In the following table, 13 nitrogen-doped crystals that contain carbon are compared by their maximum gap near the Fermi level and substitution energy, each value calculated with r2SCAN in VASP.

```
crystal  crystal structure                     defect  max. gap near the Fermi level (eV)  substitution energy (eV)
HfSiC2                P3m1  N-doped, cell of 32 atoms                                 1.0                     −2.53
Y3C2I                P-3m1  N-doped, cell of 24 atoms                                 0.6                     −2.51
TiSiC2                  Cm  N-doped, cell of 40 atoms                                 1.2                     −2.51
CaC2                  C2/m  N-doped, cell of 24 atoms                                 2.3                     −1.25
K2PtC2               P-3m1  N-doped, cell of 30 atoms                                 0.8                     −0.65
SiC            zinc blende  N-doped, cell of 54 atoms                                 1.7                     −0.46
HfSi4C5                I-4  N-doped, cell of 40 atoms                                 2.0                     −0.44
Si3SnC4              P-43m  N-doped, cell of 32 atoms                                 1.7                      0.02
SiSn5C6               P31m  N-doped, cell of 36 atoms                                 1.4                      0.03
GeSiC2               P-4m2  N-doped, cell of 32 atoms                                 1.5                      0.05
GeC                   P3m1  N-doped, cell of 30 atoms                                 2.0                      0.66
Si5SnC6                 R3  N-doped, cell of 48 atoms                                 2.8                      0.89
SiGe5C6               P31m  N-doped, cell of 36 atoms                                 2.4                      0.91
```

With 0.91 eV, N-doped SiGe5C6 shows the highest substitution energy of the set, whereas N-doped HfSiC2, at −2.53 eV, shows the lowest substitution energy. A tendency can be seen for the substitution energy to be higher in crystals whose maximum gap near the Fermi level is larger. For N-doped CaC2 and N-doped SiSn5C6 the tendency does not hold. With 2.3 eV, the maximum gap near the Fermi level of N-doped CaC2 is larger than the 1.4 eV of N-doped SiSn5C6, yet its substitution energy, −1.25 eV, is lower than 0.03 eV.

In what follows, defects are neutral, and each energy assumes that atoms are exchanged with the pure elements.